A table of net spin moments per atom for crystals that contain cobalt

Using SIESTA with PBEsol, we obtained the net spin moments per atom of 15 crystals that contain cobalt, listed below. The crystal structures were relaxed beforehand with PBE. The mean atomic mass is set by the formula, not by the calculations.

```
crystal,mean atomic mass (u),net moment per atom (μB)
CoPd (P-3m1),82.68,0.0
CoNiPd2 (Cmmm),82.62,0.8
CoRh (P-3m1),80.92,0.0
Fe2CoPd (Amm2),69.26,1.9
CoCu (WC type),61.24,0.8
Co5Cu (Cm),59.70,1.4
Fe4CoNi2Cu (P4/mmm),57.91,1.7
MnFeCoNi (Pmmn),57.10,1.9
Ti2GaFeCo2 (Cmcm),56.53,0.4
MnFe5Co (Cm),56.16,2.1
Al7Co4Cu3 (P3m1),43.95,0.2
Fe2CoNiB2 (Fmm2),41.82,0.8
CoO (NiAs type),37.47,0.0
MgCoO2 (Cm),28.81,0.8
Na2FeCoF6 (C2/m),27.47,0.7
```

Across these crystals, the mean atomic mass gives little guide to the net spin moment per atom. The mean atomic mass hardly separates Ti2GaFeCo2 (56.53 u) from MnFe5Co (56.16 u), whereas the net spin moment per atom does (0.4 μB versus 2.1 μB). The mean net spin moment per atom comes to 1.4 μB across the 7 crystals that contain iron, and to 0.5 μB across the others.